# Computed defect formation energy and density of states near the Fermi level, vanadium vacancies in crystals that contain nitrogen

This table holds the defect formation energy and density of states near the Fermi level of 6 vanadium vacancies in crystals that contain nitrogen, calculated with PBE in Quantum ESPRESSO 7.5.

| crystal | crystal structure | defect | defect formation energy (eV) | DOS within 0.4 eV of the Fermi level (states/eV per atom) |
|---|---|---|---|---|
| Ta2VN3 | P3 | V vacancy (6-fold site), cell of 35 atoms | 3.3 | 0.24 |
| Nb2VN3 | P-6m2 | V vacancy, cell of 23 atoms | 4.0 | 0.36 |
| Nb2VCN2 | I4/mmm | V vacancy, cell of 29 atoms | 1.6 | 0.40 |
| VMoN2 | P-3m1 | V vacancy, cell of 35 atoms | 2.7 | 0.44 |
| VN | P6_3/mmc | V vacancy (site 2 of 2), cell of 31 atoms | 1.2 | 0.51 |
| V3CN2 | P-3m1 | V vacancy (next to 6 N), cell of 23 atoms | 1.6 | 0.65 |

Of all entries, the V vacancy in Nb2VN3 comes out with the highest defect formation energy (4.0 eV). The lowest defect formation energy is that of the V vacancy in VN, at 1.2 eV. Sorting by defect formation energy roughly reverses the order by density of states near the Fermi level, since higher defect formation energies tend to come with lower densities of states near the Fermi level. One pair that does not fit is the V vacancy in Nb2VN3 (defect formation energy 4.0 eV, density of states near the Fermi level 0.36 states/eV per atom) and the V vacancy in Ta2VN3 (defect formation energy 3.3 eV, density of states near the Fermi level 0.24 states/eV per atom). The defect formation energy of the V vacancy in Nb2VN3 is higher, and still its density of states near the Fermi level is higher.

The defects are neutral, and their energies are for atoms exchanged with the pure elements.